Crystals of space group P-3m1: densities

What follows is a table of 14 crystals of space group P-3m1. The densities in it were calculated at the r2SCAN+D3(BJ)-ATM level with the unnamed plane-wave code. The mean atomic mass column needs no calculation at all, since the formula fixes it.

| crystal | density (g/cm³) | mean atomic mass (u) |
|---|---|---|
| HfSn3S8 | 4.72 | 65.9 |
| CdH2O2 | 4.96 | 29.3 |
| In2SeS | 5.02 | 85.2 |
| Hf3SnS8 | 5.52 | 75.9 |
| Y2O3 | 5.58 | 45.2 |
| LaYO3 | 6.15 | 55.2 |
| La2YAl3O9 | 6.23 | 39.4 |
| BaCd2As2 | 6.23 | 102.4 |
| Li3LaBi2 | 6.64 | 96.3 |
| Hf3SnSe8 | 6.87 | 107.2 |
| Ti3Mo3C2N4 | 7.01 | 42.6 |
| Hf2CN4 | 8.25 | 60.7 |
| Nb3Mo3C2N4 | 8.41 | 53.9 |
| Bi3Te2O | 8.80 | 149.7 |

Of all the entries, HfSn3S8 has the lowest density (4.72 g/cm³), while Bi3Te2O has the highest (8.80 g/cm³). Density and mean atomic mass don't seem to be connected in any obvious way here. The 3 crystals that contain carbon have a mean density of 7.89 g/cm³, and the rest have a mean of 6.07 g/cm³.